# Point defects in crystals that contain calcium: change in volume per atom and distance to the site's neighbours

For 8 point defects in crystals that contain calcium we calculated the change in volume per atom and distance to the site's neighbours with r2SCAN+D3(BJ)-ATM in the unnamed plane-wave code. The values are set out in the following table.

| crystal | crystal structure | defect | change in volume (%) | mean distance to neighbours (Å) |
|---|---|---|---|---|
| Ca3SnO | Pm-3m | Ge-doped, cell of 40 atoms | -0.852 | 3.35 |
| Ca3SiO | Imma | P-doped, cell of 40 atoms | -0.659 | 3.32 |
| CaO | rock salt | Br-doped, cell of 32 atoms | 4.802 | 2.65 |
| CaWO4 | I4_1/a | Ba-doped, cell of 24 atoms | 7.304 | 2.64 |
| CaF2 | fluorite | W-doped, cell of 24 atoms | 1.564 | 2.40 |
| CaCuAs | P6_3/mmc | Ge-doped, cell of 24 atoms | 0.641 | 2.37 |
| CaMoO4 | I4_1/a | W-doped, cell of 48 atoms | 0.031 | 1.79 |
| CaPdBN | P4/nmm | O-doped, cell of 32 atoms | -0.463 | 1.38 |

The change in volume per atom shows no clear dependence on the distance to the site's neighbours in these results. At the top of the range for change in volume per atom is Ba-doped CaWO4, with 7.304 %. At the bottom is Ge-doped Ca3SnO, with -0.852 %.